**Table of minimum optical phonon frequency and maximum zone-centre phonon frequency without LO shift for crystals of space group P3m1**

The minimum optical phonon frequency and maximum zone-centre phonon frequency without LO shift of 10 crystals of space group P3m1 are given below. These values come from calculations with PET-OMAD-S in UPET.

```
crystal      min. optical phonon at Γ (cm⁻¹)  max. phonon at Γ, no LO shift (cm⁻¹)
SrZnCdAs2                              63.13                                   192
CdPb2SeS2                              46.72                                   227
Al2GaSb3                               43.38                                   322
LaYO3                                 128.88                                   444
AlSbP2                                 42.82                                   469
Si3Pb3C2                             -297.31                                   554
Be3Cd3Se2S4                            28.61                                   614
Ti3Nb3Al2C4                            69.02                                   655
Al5GaPN5                               78.10                                   790
WSi2GeO8                             -149.34                                  1118
```

We look for a trend between the maximum zone-centre phonon frequency without LO shift and the minimum optical phonon frequency. This table shows none. The highest minimum optical phonon frequency in the table belongs to LaYO3, at 128.88 cm⁻¹. The lowest belongs to Si3Pb3C2, at -297.31 cm⁻¹.

Look at the signs of the phonon frequencies in the table. A negative value marks an imaginary frequency. Such a frequency tells us that this form of the structure is not stable.